## Calculated minimum direct gap and lattice parameter a of crystals with the cubic perovskite structure that contain fluorine

The minimum direct gap and lattice parameter a of 7 crystals with the cubic perovskite structure that contain fluorine were obtained from rSCAN calculations run in GPAW, and the results are tabulated here. The column of mean atomic mass was derived from the formulas alone.

| crystal | mean atomic mass (u) | minimum direct gap (eV) | a (Å) |
|---|---|---|---|
| CsCdF3 | 60.5 | 5.38 | 4.463 |
| RbCdF3 | 51.0 | 5.64 | 4.401 |
| RbZnF3 | 41.6 | 6.26 | 4.094 |
| KZnF3 | 32.3 | 6.64 | 4.036 |
| RbCaF3 | 36.5 | 7.54 | 4.439 |
| RbMgF3 | 33.4 | 8.49 | 4.049 |
| KMgF3 | 24.1 | 8.62 | 3.971 |

No crystal in the table had a lattice parameter a above that of CsCdF3, which was 4.463 Å, or below that of KMgF3, which was 3.971 Å. Where the mean atomic mass was higher, the lattice parameter a was usually larger too. The tendency did not hold for RbCdF3 and RbCaF3. RbCdF3 had a mean atomic mass of 51.0 u and a lattice parameter a of 4.401 Å, while RbCaF3 had 36.5 u and 4.439 Å, so the higher mean atomic mass came with the smaller lattice parameter a.